# Crystals that contain molybdenum: volume per atom and density

The values of volume per atom and density in the table come from r2SCAN calculations in the unnamed code on 9 crystals that contain molybdenum. The formula alone fixes the mean atomic mass, so the calculations do not affect it.

```
crystal  structure  mean atomic mass (u)  volume per atom (Å³)  density (g/cm³)
WMoC2        P-6m2                 75.95                  10.4           12.154
WMoN2           Cm                 76.95                  10.1           12.661
TiMoN2        Pnnm                 42.96                   9.8            7.282
CoMo     CsCl type                 77.44                  13.5            9.543
RhIrMo6      P-4m2                108.85                  15.3           11.843
VMoN          Imma                 53.63                  11.2            7.974
RuMo        P4/mmm                 98.51                  14.6           11.226
CoMo3B3       Cmcm                 54.17                  10.2            8.839
InMo6S8        R-3                 63.13                  18.6            5.647
```

WMoN2 shows the highest density in the table (12.661 g/cm³), while InMo6S8 shows the lowest (5.647 g/cm³). Crystals with a higher mean atomic mass mostly have a higher density as well. CoMo and WMoC2 run against this tendency: CoMo has the higher mean atomic mass of the two (77.44 u against 75.95 u), yet its density, 9.543 g/cm³, is lower than that of WMoC2, 12.154 g/cm³. The larger volume per atom of CoMo explains why it is less dense than WMoC2 despite its heavier atoms: the volume per atom is 13.5 Å³ for CoMo and 10.4 Å³ for WMoC2.